# Computed values of maximum atomic spin moment and gap between filled and empty levels for point defects in crystals that contain germanium

The following values of maximum atomic spin moment and gap between filled and empty levels were obtained from PBEsol0 calculations in the unnamed code for 6 point defects in crystals that contain germanium. The crystal structures had been relaxed with PBEsol before these calculations.

```
crystal     crystal structure                      defect  max. spin moment of an atom (μB)  gap between filled and empty levels (eV)
Si3Ge4Sn           I2_12_12_1  Fe-doped, cell of 32 atoms                             2.685                                     0.000
Zr2HfGeO8                  Pm  Ga-doped, cell of 24 atoms                             0.594                                     1.284
Zr3GeO8                 I-42m  Nb-doped, cell of 24 atoms                             0.537                                     3.099
ZrHfSiGeO8                I-4  Nb-doped, cell of 48 atoms                             0.533                                     3.456
Ge3N4                   Fd-3m   C-doped, cell of 28 atoms                             0.351                                     0.000
SiGeN2O                  P2_1  Al-doped, cell of 30 atoms                             0.326                                     1.018
```

No clear connection between the maximum atomic spin moment and the gap between filled and empty levels can be seen among these crystals. The maximum atomic spin moment is largest for Fe-doped Si3Ge4Sn, at 2.685 μB, and smallest for Al-doped SiGeN2O, at 0.326 μB.